### Change in volume per atom and distance to the site's neighbours of lead-doped crystals that contain aluminium

The table holds 11 lead-doped crystals that contain aluminium with their change in volume per atom and distance to the site's neighbours, all calculated with PET-OMat-S using UPET.

```
crystal	crystal structure	defect	change in volume (%)	mean distance to neighbours (Å)
ScAl5N6	R3	Pb-doped, cell of 48 atoms	1.089	2.18
AlGa3In2N6	P3m1	Pb-doped, cell of 48 atoms	0.779	2.18
YAlO3	Pnma	Pb-doped, cell of 40 atoms	5.459	2.19
VAlO4	I-4m2	Pb-doped, cell of 30 atoms	9.285	2.22
AlGaO3	R-3	Pb-doped, cell of 40 atoms	4.606	2.24
Al2O3	R-3c	Pb-doped, cell of 40 atoms	4.771	2.26
AlIn3PN3	P3m1	Pb-doped, cell of 32 atoms	1.694	2.32
AlB2P3	P3m1	Pb-doped, cell of 24 atoms	2.523	2.55
AlTlAsP	P3m1	Pb-doped, cell of 36 atoms	0.447	2.70
Al6As5P	P3m1	Pb-doped, cell of 36 atoms	2.013	2.75
NbAl3	I4/mmm	Pb-doped, cell of 36 atoms	1.868	2.94
```

Sorting by the distance to the site's neighbours does not bring the change in volume per atom into any recognisable order. For Pb-doped AlGa3In2N6 and Pb-doped YAlO3 the distance to the site's neighbours is almost the same (2.18 Å, 2.19 Å). The change in volume per atom is not: 0.779 % for Pb-doped AlGa3In2N6, 5.459 % for Pb-doped YAlO3.